Effective electron mass, band gap and formation energy: crystals of space group C2/m that contain chlorine

We calculated the effective electron mass, band gap and formation energy of 8 crystals of space group C2/m that contain chlorine with rev-vdW-DF2, using VASP. The table collects the results. Unlike the other columns, the mean atomic mass is taken from the formula alone.

<table>
<tr><th>crystal</th><th>electron mass (mₑ)</th><th>mean atomic mass (u)</th><th>band gap (eV)</th><th>formation energy (eV/atom)</th></tr>
<tr><td>InCuCl4</td><td>0.520</td><td>53.4</td><td>0.5</td><td>-0.963</td></tr>
<tr><td>Mg3Bi2S2Cl8</td><td>0.919</td><td>55.9</td><td>1.8</td><td>-1.325</td></tr>
<tr><td>GeSnCl4</td><td>0.563</td><td>55.5</td><td>2.3</td><td>-1.014</td></tr>
<tr><td>SnPbCl4</td><td>0.785</td><td>78.0</td><td>2.4</td><td>-1.199</td></tr>
<tr><td>Zn3Bi2S2Cl8</td><td>0.705</td><td>64.1</td><td>2.6</td><td>-1.010</td></tr>
<tr><td>Cd3Bi2S2Cl8</td><td>0.765</td><td>73.5</td><td>2.6</td><td>-1.001</td></tr>
<tr><td>CdSnCl4</td><td>0.646</td><td>62.2</td><td>2.8</td><td>-1.168</td></tr>
<tr><td>Hg3Bi2S2Cl8</td><td>1.533</td><td>91.2</td><td>2.8</td><td>-0.845</td></tr>
</table>

Crystals with a higher mean atomic mass mostly have a larger band gap too. SnPbCl4 and CdSnCl4 go against this. SnPbCl4 has the higher mean atomic mass, 78.0 u to 62.2 u, while its band gap of 2.4 eV is smaller than the 2.8 eV of CdSnCl4.